For 13 crystals with the zinc-blende structure, the table gives the density and lattice parameter a as calculated with PBEsol in VASP 6.6.1.

```
crystal  density (g/cm³)  a (Å)
TiH                 4.10  4.293
CrN                 5.42  4.326
RuN                 8.39  4.500
CuCl                4.42  5.300
TiP                 3.16  5.491
AlAs                3.69  5.682
CdS                 4.83  5.841
CdSe                5.60  6.092
InGe                5.43  6.121
CdTe                5.81  6.498
PbS                 5.67  6.544
KBr                 2.01  7.322
KI                  2.27  7.863
```

At the top of the range of density is RuN with 8.39 g/cm³. At the bottom is KBr with 2.01 g/cm³. No clear connection between density and lattice parameter a appears among the crystals listed. CrN and InGe have nearly the same density (5.42 g/cm³ and 5.43 g/cm³), but clearly different values of lattice parameter a: 4.326 Å and 6.121 Å.